**Calculation of transverse speed of sound, elastic constant C11 and elastic constant C12 for crystals that contain tantalum**

In the table, calculated values of the transverse speed of sound, elastic constant C11 and elastic constant C12 are given for 14 crystals that contain tantalum. The calculations were performed with UPET at the PET-OMat-S level.

```
crystal      structure  transverse speed of sound (km/s)  C11 (GPa)  C12 (GPa)
Ta2Nb3N5         P-6m2                             4.522     611.29      191.5
Sc2TaNbN4        P-6m2                             4.915     527.86      141.1
Ti4TaC5           R-3m                             5.053     492.33      140.7
TaCrMo4N6         P3m1                             4.441     471.64      174.7
Ta2GaFe3      P6_3/mmc                             2.714     355.36      131.8
TaNbW2            P4mm                             2.128     346.49      179.4
Ta3WMo3            R3m                             2.400     337.96      179.7
ZrTaC             P3m1                             2.667     327.56       82.1
Ta3NbNi8          P3m1                             2.551     327.48      156.3
Ti3Ta3SiGe2      P-62m                             3.015     288.11      103.4
Li2TaAsO6           R3                             4.377     282.05       45.1
Ta3Ga            Pm-3n                             1.759     242.17      141.7
Hf3Ta2Si      P6_3/mmc                             2.127     201.38       78.9
Rb2TaCl6         Fm-3m                             1.272      16.70        9.7
```

Of all entries, Ti4TaC5 has the highest transverse speed of sound and Rb2TaCl6 the lowest, with 5.053 km/s and 1.272 km/s respectively. Where the transverse speed of sound is higher, the elastic constant C11 is mostly higher too. A departure from this tendency is seen for Li2TaAsO6 and TaNbW2. Although the transverse speed of sound of Li2TaAsO6 (4.377 km/s) is higher than that of TaNbW2 (2.128 km/s), its elastic constant C11 is lower, at 282.05 GPa against 346.49 GPa. The 3 crystals that contain nitrogen have a mean transverse speed of sound of 4.626 km/s, while the mean for the others is 2.733 km/s.